Below are outward shift of the neighbours, maximum shift of a host atom and defect formation energy for 13 point defects in crystals that contain boron. All values come from PBEsol calculations run in VASP.

```
crystal	crystal structure	defect	mean outward shift of neighbours (Å)	max. shift of a host atom (Å)	defect formation energy (eV)
Mg3B2O6	Pnnm	B vacancy, cell of 43 atoms	-0.03	0.143	10.6
NaMgBO3	C2/c	O vacancy (5-fold site), cell of 35 atoms	-0.18	0.180	6.4
GaBN2	P3m1	N vacancy (next to 3 B and 1 Ga), cell of 35 atoms	0.12	0.422	4.1
CaTiB4C4	P4/m	Ti vacancy, cell of 39 atoms	0.03	0.271	3.6
PtRh5B6	R32	Rh vacancy (site 2 of 2), cell of 23 atoms	0.04	0.090	3.0
Al2GaB3N6	P31m	Ga-on-Al antisite, cell of 36 atoms	0.04	0.050	1.9
MgBC	P-6m2	B vacancy, cell of 35 atoms	0.19	0.281	1.9
InBSbN	R3m	Sb-on-In antisite, cell of 28 atoms	0.22	0.234	1.9
Al3GaB2N6	Cm	Ga-on-Al antisite (site 1 of 3), cell of 36 atoms	0.04	0.062	1.8
Ti4BS2N	P-3m1	B vacancy, cell of 31 atoms	0.04	0.038	1.8
AlBP2	R3m	B vacancy, cell of 27 atoms	-0.30	1.735	0.8
AlBSbAs	Pmm2	Sb-on-As antisite, cell of 32 atoms	0.15	0.171	0.6
B2AsN	Pm	N-on-As antisite (site 1 of 3), cell of 24 atoms	-0.12	0.365	-2.4
```

The Sb-on-In antisite in InBSbN has the largest outward shift of the neighbours in the table (0.22 Å), and the B vacancy in AlBP2 has the smallest outward shift of the neighbours (-0.30 Å). Knowing the outward shift of the neighbours of a crystal in this table says little about its maximum shift of a host atom. The energies refer to neutral defects and to atoms taken from or returned to the pure elements.